Computed values of distance to the site's neighbours and change in volume per atom in point defects in crystals that contain gold

The table lists distance to the site's neighbours and change in volume per atom for 18 point defects in crystals that contain gold. All values were calculated with HSE06 in the unnamed code.

```
crystal      crystal structure                      defect  mean distance to neighbours (Å)  change in volume (%)
AuPO4                     C2/c                    12.5% Se                             2.18                 14.60
Au2PdSn3                  R-3c                    16.7% Ga                             2.70                 -2.76
CaAl8Au4Si                P4mm  Ag-doped, cell of 28 atoms                             2.62                  0.34
AuSnSb                   P2_13  Se-doped, cell of 24 atoms                             2.74                 -0.57
Ag2Au7                   P-31m  Zn-doped, cell of 27 atoms                             2.88                 -0.42
BaAu2SnS4               C222_1  Pb-doped, cell of 32 atoms                             2.53                  0.36
Cu3Au               Cu3Au type  Pt-doped, cell of 32 atoms                             2.64                 -0.86
LaNiAuSn2                 Cmme  Bi-doped, cell of 30 atoms                             2.84                  0.77
Au5Sn                      R32                      20% Ga                             3.09                  3.85
CaAu2Ge2                I4/mmm  Al-doped, cell of 25 atoms                             2.53                 -0.10
In3Au4Sn3                 P3m1                    8.33% Pt                             2.79                 -1.14
TiAu                    P4/nmm  Pt-doped, cell of 32 atoms                             2.97                 -0.28
SrGa2Au2                  Cmme  Hg-doped, cell of 30 atoms                             2.84                  1.71
AuSn                 NiAs type  Ir-doped, cell of 32 atoms                             2.75                 -1.90
Sr2AlGa3Au4               C222  Ag-doped, cell of 30 atoms                             2.68                  0.20
NbAu2                   P6/mmm                    5.56% Pt                             2.84                 -0.64
Au                         fcc  Rh-doped, cell of 27 atoms                             2.88                 -0.84
AuSbTe                    C2/c   S-doped, cell of 36 atoms                             3.11                 -0.89
```

The largest change in volume per atom in the table is that of AuPO4 with 12.5% Se, 14.60 %. The smallest is that of Au2PdSn3 with 16.7% Ga, -2.76 %. In this table, the change in volume per atom and the distance to the site's neighbours show no clear relation.